The table below lists the maximum zone-centre phonon frequency without LO shift and mean nearest-neighbour distance of 8 crystals that contain sulfur, all calculated with MACE-MPA-0 in MACE.

| crystal | max. phonon at Γ, no LO shift (cm⁻¹) | mean nearest-neighbour distance (Å) |
|---|---|---|
| FeCo4CuS8 (F-43m) | 380 | 2.1865 |
| ZrHfSi2S8 (I-4m2) | 507 | 2.2128 |
| Be2CdHgS4 (P3m1) | 587 | 2.2293 |
| TaS (NiAs type) | 399 | 2.5177 |
| Mg4TeS3 (P3m1) | 363 | 2.5179 |
| ZnPb2Se2S (Cm) | 244 | 2.5698 |
| Cd4HgS5 (R3m) | 273 | 2.5748 |
| Sn5Se2S3 (Imm2) | 226 | 2.7051 |

The largest mean nearest-neighbour distance belongs to Sn5Se2S3, with 2.7051 Å, and the smallest mean nearest-neighbour distance to FeCo4CuS8, with 2.1865 Å. There is a rough trend in the table: a larger mean nearest-neighbour distance mostly comes with a lower maximum zone-centre phonon frequency without LO shift. An exception to watch for is Be2CdHgS4. Its mean nearest-neighbour distance of 2.2293 Å is above the 2.1865 Å of FeCo4CuS8, and still its maximum zone-centre phonon frequency without LO shift (587 cm⁻¹) is higher than that of FeCo4CuS8 (380 cm⁻¹).